We report the substitution energy and density of states near the Fermi level of 12 tin-doped crystals. All values were obtained from PBEsol calculations performed with SIESTA.

| crystal | crystal structure | defect | substitution energy (eV) | DOS within 0.4 eV of the Fermi level (states/eV per atom) |
|---|---|---|---|---|
| Sb2Te3 | C2/m | Sn-doped, cell of 30 atoms | -0.3 | 0.6 |
| InHg | R-3m | Sn-doped, +2.4% biaxial strain in the (0001) plane, cell of 32 atoms | 0.1 | 0.4 |
| In2Pt | antifluorite | Sn-doped, cell of 24 atoms | 1.4 | 0.4 |
| Al5NiCu2Ag2 | Cm | Sn-doped, cell of 30 atoms | 0.8 | 0.2 |
| In4Sb3As | P3m1 | Sn-doped, cell of 32 atoms | 0.6 | 0.1 |
| Sc6FeSb2 | P-62m | Sn-doped, cell of 27 atoms | 0.7 | 1.0 |
| WMoN2 | Pmm2 | Sn-doped, cell of 32 atoms | 3.7 | 0.5 |
| TlNi2S2 | I4/mmm | Sn-doped, cell of 25 atoms | 1.5 | 0.8 |
| InAg5 | Pmm2 | Sn-doped, cell of 24 atoms | 0.2 | 0.3 |
| MnInO3 | P6_3/mmc | Sn-doped, cell of 30 atoms | 1.4 | 0.2 |
| Sc3In | Cu3Au type | Sn-doped, cell of 32 atoms | -0.7 | 1.4 |
| Ga2InSb2As | P3m1 | Sn-doped, cell of 24 atoms | 0.5 | 0.1 |

Of all entries, Sn-doped WMoN2 shows the highest substitution energy, 3.7 eV, whereas the substitution energy of Sn-doped Sc3In, -0.7 eV, is the lowest. The density of states near the Fermi level and the substitution energy do not appear to be correlated in any systematic way for these crystals. Only neutral defects are treated, and the energies are referenced to the pure elements as the source and sink of exchanged atoms.